The elastic constant C11 and lattice parameter a of 6 crystals of the CsCl type were computed with WC in SIESTA 5.4.2. The table collects the results.

```
crystal  C11 (GPa)  a (Å)
CsBr            34   4.22
CaTl            48   3.84
LuAg           128   3.50
TiAg           144   3.24
MnAu           151   3.18
AuPd           195   3.17
```

Without exception, the order by elastic constant C11 is the reverse of the order by lattice parameter a. AuPd has the highest elastic constant C11, at 195 GPa, and CsBr the lowest, at 34 GPa.